**Calculated band gap and effective electron mass of crystals that contain antimony**

Listed are 8 crystals that contain antimony together with their band gap and effective electron mass. The numbers come from calculations with TPSS, run in VASP 6.6.1. Be aware that the structures were not relaxed with the same method. The relaxation was done earlier with r2SCAN. Unlike the other columns, the mean atomic mass comes from the formula alone and needs no calculation. Calculations of this kind do not tell whether all of these crystals can be made, and some of them exist only on paper.

| crystal | mean atomic mass (u) | band gap (eV) | electron mass (mₑ) |
|---|---|---|---|
| TaNb2SbO10 (Pm) | 46.32 | 1.56 | 0.720 |
| NaSbO2 (C2/c) | 44.19 | 1.47 | 0.410 |
| MgSiSb2O8 (Amm2) | 35.33 | 1.23 | 0.314 |
| Al2Ga2SbAs2P (Ama2) | 62.00 | 0.83 | 0.150 |
| Al2Ga2SbAs2P (Aem2) | 62.00 | 0.80 | 0.150 |
| Al2Ga3Sb5 (C2) | 87.19 | 0.74 | 0.046 |
| Al2B3Sb5 (C2) | 69.52 | 0.69 | 0.299 |
| Al5Ga3Sb8 (Cm) | 82.38 | 0.55 | 0.062 |

The largest effective electron mass in the table belongs to TaNb2SbO10, at 0.720 mₑ. At the other end, Al2Ga3Sb5 has the smallest effective electron mass, at 0.046 mₑ. By and large, the mean atomic mass and the effective electron mass move in opposite directions here: where the mean atomic mass is higher, the effective electron mass is usually smaller.

TaNb2SbO10 runs against this trend. Its mean atomic mass is higher than that of MgSiSb2O8 (46.32 u against 35.33 u), yet its effective electron mass is larger (0.720 mₑ against 0.314 mₑ). If you separate out the 3 crystals that contain oxygen, their mean effective electron mass comes to 0.481 mₑ. The remaining crystals have a mean of 0.141 mₑ.